This table gives calculated values of the mean nearest-neighbour distance, formation energy and density for 11 crystals of space group C2/m. The calculations were carried out with PBEsol in the unnamed plane-wave code.

| crystal | mean nearest-neighbour distance (Å) | formation energy (eV/atom) | density (g/cm³) |
|---|---|---|---|
| V2Mn2O7 | 1.7954 | -2.09 | 4.065 |
| VWSn2S8 | 2.3961 | -0.54 | 4.650 |
| NaZnGa8 | 2.6167 | -0.02 | 5.587 |
| Y6ScAlN8 | 2.3375 | -1.70 | 5.641 |
| Zr2Ti2SiGe | 2.6342 | -0.70 | 5.961 |
| V3IrO8 | 1.9006 | -2.05 | 6.672 |
| Nb2AlN3 | 2.0656 | -1.19 | 7.200 |
| MnRhSb6 | 2.5831 | -0.19 | 7.514 |
| In2NiAg | 2.6468 | -0.08 | 8.527 |
| Zr3Hf2N5 | 2.2467 | -1.92 | 9.995 |
| Hf2Cu | 2.6103 | -0.08 | 12.757 |

- The mean nearest-neighbour distance and the formation energy tend to rise together: most crystals with a larger mean nearest-neighbour distance also have a higher formation energy.
- The comparison of Zr2Ti2SiGe with MnRhSb6 runs against this pattern. Although Zr2Ti2SiGe has a larger mean nearest-neighbour distance (2.6342 Å versus 2.5831 Å), its formation energy of -0.70 eV/atom is lower than that of MnRhSb6 (-0.19 eV/atom).
- The values of mean nearest-neighbour distance span the interval between V2Mn2O7, at 1.7954 Å, and In2NiAg, at 2.6468 Å.